# Calculated distance to the site's neighbours and change in volume per atom for point defects in crystals that contain tungsten

The table lists distance to the site's neighbours and change in volume per atom for 11 point defects in crystals that contain tungsten, calculated with MACE-MPA-0+D3(BJ) in MACE.

| crystal | crystal structure | defect | mean distance to neighbours (Å) | change in volume (%) |
|---|---|---|---|---|
| WMoSe4 | P-3m1 | 25% Sb | 2.8074 | 1.64 |
| W2SeS3 | P-3m1 | Sb-doped, cell of 36 atoms | 2.7713 | 0.20 |
| WMoTeSe3 | P3m1 | I-doped, cell of 36 atoms | 2.7584 | 2.25 |
| WTeS | P-6m2 | Sb-doped, cell of 24 atoms | 2.7555 | 0.39 |
| WMoSeS3 | Cm | 8.33% Sb | 2.7383 | 1.99 |
| W3MoSe8 | Pmm2 | Te-doped, cell of 24 atoms | 2.6957 | 1.44 |
| W2Mo2Te3Se5 | P3m1 | V-doped, cell of 36 atoms | 2.5846 | -0.18 |
| W4Se5S3 | P3m1 | As-doped, cell of 36 atoms | 2.5445 | -0.33 |
| W2Se3S | P-3m1 | 25% P | 2.4208 | -0.50 |
| WMo3Se4S4 | P3m1 | 8.33% P | 2.4038 | -0.94 |
| MgZnW2O8 | P2 | Ta-doped, cell of 24 atoms | 2.0247 | 0.34 |

Where the change in volume per atom is larger, the distance to the site's neighbours is larger in most cases. The comparison between WMoSeS3 with 8.33% Sb and Sb-doped W2SeS3 breaks the pattern. The change in volume per atom is 1.99 % for WMoSeS3 with 8.33% Sb and 0.20 % for Sb-doped W2SeS3, but the distance to the site's neighbours of WMoSeS3 with 8.33% Sb, 2.7383 Å, is smaller than the 2.7713 Å found for Sb-doped W2SeS3. Of all entries, WMoSe4 with 25% Sb has the largest distance to the site's neighbours at 2.8074 Å, while Ta-doped MgZnW2O8 has the smallest at 2.0247 Å.